# Band gaps of crystals of space group P-1

For 10 crystals of space group P-1, the band gaps were calculated with PBE using CP2K 2026.2. The values are given below. All structures were relaxed with PBEsol before these calculations were carried out. The mean atomic mass in the table is not a result of the calculations but follows directly from the formula.

\begin{tabular}{lrr}
\hline
crystal & band gap (eV) & mean atomic mass (u) \\
\hline
Li4TeO5 & 2.73 & 23.5 \\
LaBN2 & 2.16 & 44.4 \\
Na4TeO5 & 2.05 & 30.0 \\
K4TeO5 & 1.82 & 36.4 \\
V2CuO6 & 1.69 & 29.0 \\
Sc6Al4GaInN12 & 1.12 & 30.4 \\
Si4GeSn & 0.50 & 50.6 \\
Ag4TeO5 & 0.00 & 63.9 \\
ReSb4 & 0.00 & 134.7 \\
PbBiP12 & 0.00 & 56.3 \\
\hline
\end{tabular}

The series Li4TeO5 2.73 eV, Na4TeO5 2.05 eV, K4TeO5 1.82 eV differs only in one element, taken from successive rows of the same group. The band gap falls steadily along it. Band gap and mean atomic mass run roughly against each other: the crystals with a larger band gap mostly have a lower mean atomic mass.

An exception is found for LaBN2 and V2CuO6: LaBN2 has the larger band gap of the two (2.16 eV against 1.69 eV), yet its mean atomic mass is higher (44.4 u against 29.0 u). A mean band gap of 1.66 eV is obtained for the 5 crystals that contain oxygen, compared with 0.76 eV for the others.